# Calculated densities of states near the Fermi level for crystals of three elements

What you see in the table are the densities of states near the Fermi level of 13 crystals of three elements, calculated with HSE03 using VASP. The geometry of each crystal comes from an earlier relaxation with r2SCAN. The mean atomic mass is just the formula's atomic masses averaged, so it is not an output of the calculations.

| crystal | DOS within 0.2 eV of the Fermi level (states/eV per atom) | mean atomic mass (u) |
|---|---|---|
| HfTi5Si4 (P4/m) | 0.600 | 53.0 |
| Ni2PtSi4 (R-3m) | 0.226 | 60.7 |
| Nb6AlGa (Pm-3) | 1.096 | 81.8 |
| Nb6AlIn (Pm-3) | 1.043 | 87.4 |
| Nb6AlSn (Pm-3) | 1.102 | 87.9 |
| HfTi5Sn4 (P4/m) | 0.685 | 89.3 |
| CdHgS2 (P4/mmm) | 0.177 | 94.3 |
| Nb6AlPb (Pm-3) | 1.098 | 99.0 |
| HgCdSe2 (P4/mmm) | 0.232 | 117.7 |
| Nb2PtW (Amm2) | 0.809 | 141.2 |
| HgCdTe2 (P4/mmm) | 0.401 | 142.1 |
| PtWMo2 (Amm2) | 0.667 | 142.7 |
| PtRu2W (Amm2) | 0.524 | 145.3 |

Of all the crystals here, Nb6AlSn has the highest density of states near the Fermi level, at 1.102 states/eV per atom, and CdHgS2 has the lowest, at 0.177 states/eV per atom. In this table there is no clear connection between the mean atomic mass and the density of states near the Fermi level.